**Computed minimum optical phonon frequency, mean nearest-neighbour distance and maximum zone-centre phonon frequency without LO shift of crystals of space group P6_3/mmc**

Each row is one of 7 crystals of space group P6_3/mmc. The columns give the minimum optical phonon frequency, mean nearest-neighbour distance and maximum zone-centre phonon frequency without LO shift. These are calculated values, obtained with PET-OMat-S in UPET 0.3.1.

| crystal | min. optical phonon at Γ (cm⁻¹) | mean nearest-neighbour distance (Å) | max. phonon at Γ, no LO shift (cm⁻¹) |
|---|---|---|---|
| Ti3Ga | 96 | 2.795 | 270 |
| BaZrS3 | -108 | 2.747 | 354 |
| TiRuSn | -86 | 2.695 | 276 |
| NiPtSi | -128 | 2.420 | 369 |
| YTi2N | 32 | 2.367 | 520 |
| ScMoC2 | 124 | 2.202 | 645 |
| NbC | 206 | 2.153 | 612 |

Sorting by mean nearest-neighbour distance roughly reverses the order by maximum zone-centre phonon frequency without LO shift. Crystals with a larger mean nearest-neighbour distance mostly have a lower maximum zone-centre phonon frequency without LO shift. Compare BaZrS3 and TiRuSn. BaZrS3 has the larger mean nearest-neighbour distance, 2.747 Å against 2.695 Å. But its maximum zone-centre phonon frequency without LO shift is higher, 354 cm⁻¹ against 276 cm⁻¹. Ti3Ga has the largest mean nearest-neighbour distance in the table, 2.795 Å. NbC has the smallest mean nearest-neighbour distance, 2.153 Å. Negative entries in the phonon table mark imaginary frequencies. A structure with an imaginary frequency is not stable in the form given here.